Computed effective hole mass and minimum direct gap of crystals that contain silicon

I ran mBJ calculations in VASP for 9 crystals that contain silicon, and the table gives the resulting effective hole mass and minimum direct gap. The geometries used here come from an earlier relaxation with PBE. The mean atomic mass is not a result of the calculations. It follows directly from the formula.

| crystal | structure | mean atomic mass (u) | hole mass (mₑ) | minimum direct gap (eV) |
|---|---|---|---|---|
| Si3Sn | P3 | 50.74 | 0.23 | 0.980 |
| Si3Ge | P3 | 39.22 | 0.26 | 1.349 |
| TiSiC2 | P6_3mc | 24.99 | 0.66 | 1.304 |
| Zr2HfSiO8 | Pmm2 | 43.08 | 1.59 | 3.045 |
| SiGe2SnO8 | Pmmm | 35.00 | 1.75 | 3.057 |
| SiGeSn2O8 | Cmm2 | 38.84 | 1.91 | 2.882 |
| HgSiO3 | C2/m | 55.33 | 2.22 | 1.655 |
| Zr2TiSiO8 | Cmm2 | 32.20 | 2.83 | 3.127 |
| SnSiO4 | P6_3 | 35.13 | 4.13 | 5.246 |

At the upper end of the effective hole mass values is SnSiO4 with 4.13 mₑ. At the lower end is Si3Sn with 0.23 mₑ. As a rule, though not without exceptions, a larger minimum direct gap goes together with a larger effective hole mass in this table. Compare Zr2HfSiO8 with HgSiO3. The minimum direct gap is 3.045 eV for Zr2HfSiO8 and 1.655 eV for HgSiO3, so it is larger for Zr2HfSiO8, yet the effective hole mass of Zr2HfSiO8, 1.59 mₑ, is smaller than the 2.22 mₑ of HgSiO3. Averaged over the 6 crystals that contain oxygen, the effective hole mass is 2.41 mₑ. For the rest of the table the mean is 0.38 mₑ.